We ran MACE-MPA-0 calculations in MACE 0.3.16 for 9 crystals of space group P2_13, and the table shows the resulting mean nearest-neighbour distance and density. The mean atomic mass is not a calculated result. It follows directly from the formula.

| crystal | mean nearest-neighbour distance (Å) | mean atomic mass (u) | density (g/cm³) |
|---|---|---|---|
| PdBiSe | 2.691 | 131.46 | 9.4 |
| MoGe | 2.511 | 84.29 | 8.9 |
| NiGe | 2.477 | 65.66 | 8.4 |
| AlRu | 2.485 | 64.03 | 7.6 |
| CrGe | 2.432 | 62.31 | 7.5 |
| CoSi | 2.315 | 43.51 | 6.7 |
| NiSbS | 2.445 | 70.84 | 6.7 |
| MnSi | 2.294 | 41.51 | 5.9 |
| CrSi | 2.337 | 40.04 | 5.3 |

The mean nearest-neighbour distance spans from 2.294 Å for MnSi up to 2.691 Å for PdBiSe. On the whole, mean nearest-neighbour distance and density rise together here: a larger mean nearest-neighbour distance usually comes with a higher density. The trend does not hold for AlRu and NiGe. AlRu has a larger mean nearest-neighbour distance than NiGe (2.485 Å and 2.477 Å). Its density of 7.6 g/cm³ is still lower than the 8.4 g/cm³ of NiGe.